# Densities for a set of crystals of two elements: calculated values

For 10 crystals of two elements, the densities were calculated with PBE using VASP. The results are collected in the following table. The mean atomic mass listed in the table is not a result of the calculations but follows directly from the chemical formula. The densities obtained here are likely slightly too low, since PBE usually gives volumes slightly larger than measured.

| crystal | structure | mean atomic mass (u) | density (g/cm³) |
|---|---|---|---|
| AlC3 | ReO3 type | 15.8 | 1.72 |
| GaH | zinc blende | 35.4 | 4.56 |
| MoSi4 | Cmmm | 41.7 | 4.21 |
| RbN | I4/mmm | 49.7 | 2.90 |
| Ti3As4 | P-4m2 | 63.3 | 4.12 |
| KZr2 | fluorite | 73.8 | 4.01 |
| Al2Os | I4/mmm | 81.4 | 9.60 |
| Co2W | P-62m | 100.6 | 13.49 |
| AgPd2 | fluorite | 106.9 | 9.15 |
| WSe2 | CdI2 type | 113.9 | 8.06 |

Crystals with a higher density tend to have a higher mean atomic mass as well, although the relation is not strict. One departure from the trend concerns GaH and KZr2. With a density of 4.56 g/cm³, GaH lies above KZr2 at 4.01 g/cm³, but its mean atomic mass, 35.4 u, is lower than that of KZr2, 73.8 u. The atoms of KZr2 occupy more room than those of GaH (30.57 Å³ against 12.88 Å³ per atom). This accounts for the lower density of KZr2, even though its atoms are heavier. Of the crystals in the table, Co2W has the highest density at 13.49 g/cm³, and AlC3 the lowest at 1.72 g/cm³.